Films that contain platinum: calculated net spin moment per atom and density of states near the Fermi level

Calculations were carried out with FLEUR MaX-R8.1 at the PBE level for 9 films that contain platinum. The net spin moment per atom and density of states near the Fermi level obtained are listed below. Structural relaxation had been performed with PBEsol before the calculations reported here.

| crystal | crystal structure | film | net moment per atom (μB) | DOS within 0.2 eV of the Fermi level (states/eV per atom) |
|---|---|---|---|---|
| FeCo2Pt(110) | Pmmm | 8.4 Å | 1.6 | 0.9 |
| GdPt3(111) | Cu3Au type | 11.8 Å | 1.8 | 0.9 |
| Fe3Pt(111) | Cu3Au type | 10.6 Å | 2.1 | 1.2 |
| FeNiPt2(110) | Pmmm | 8.6 Å | 1.1 | 1.1 |
| Ni3Pt(111) | Cu3Au type | 6.2 Å | 0.6 | 1.8 |
| Co2PtIr(001) | – | 9 Å, Pt at the surface | 1.0 | 1.5 |
| Ni2Pt(001) | – | 10 Å, Pt at the surface | 0.5 | 1.5 |
| FePt(110) | P4/mmm | 3.8 Å | 1.8 | 0.9 |
| MnPt3(111) | – | 9 Å, Mn at the surface | 1.1 | 1.0 |

A mean density of states near the Fermi level of 1.5 states/eV per atom is obtained for the 3 crystals that contain nickel, compared with 1.1 states/eV per atom for the rest. Where the net spin moment per atom is larger, the density of states near the Fermi level is mostly lower. Fe3Pt(111) goes against this: its net spin moment per atom is larger than that of FeCo2Pt(110) (2.1 μB against 1.6 μB), yet its density of states near the Fermi level is higher (1.2 states/eV per atom against 0.9 states/eV per atom).